# Table of crystals that contain magnesium with their longitudinal speed of sound, elastic constant C11 and Young's modulus

The table lists the longitudinal speed of sound, elastic constant C11 and Young's modulus of 10 crystals that contain magnesium, calculated with SevenNet-0 in SevenNet 0.13.0.

```
crystal    structure  longitudinal speed of sound (km/s)  C11 (GPa)  Young's modulus (GPa)
NaMg4Sc        F-43m                                5.48       53.1                     36
MgSc2N2F2      F-43m                                6.61      126.2                     82
Mg5SeS4       I4/mmm                                6.27      119.8                     89
Mg3ZnS4        Pm-3m                                6.19      106.1                     93
MgZn4O5          R3m                                6.02      197.0                    105
MgZnO2          P3m1                                6.67      187.6                    118
Mg3SeO2        P-3m1                                6.81      175.3                    137
Mg4SiSnO8      F-43m                                7.61      215.6                    184
MgSb2O6      P-42_1m                                6.62      206.4                    189
Mg2ZrSiO6         R3                                7.67      308.9                    201
```

The lowest longitudinal speed of sound belongs to NaMg4Sc (5.48 km/s), the highest longitudinal speed of sound to Mg2ZrSiO6 (7.67 km/s). In most cases, a crystal with a higher Young's modulus also shows a higher longitudinal speed of sound. Compare MgZn4O5 with MgSc2N2F2: the Young's modulus is 105 GPa for MgZn4O5 and 82 GPa for MgSc2N2F2, while the longitudinal speed of sound is 6.02 km/s and 6.61 km/s. So the crystal with the higher Young's modulus here has the lower longitudinal speed of sound. These calculations leave open whether every crystal here can be made. Some of them exist only on paper.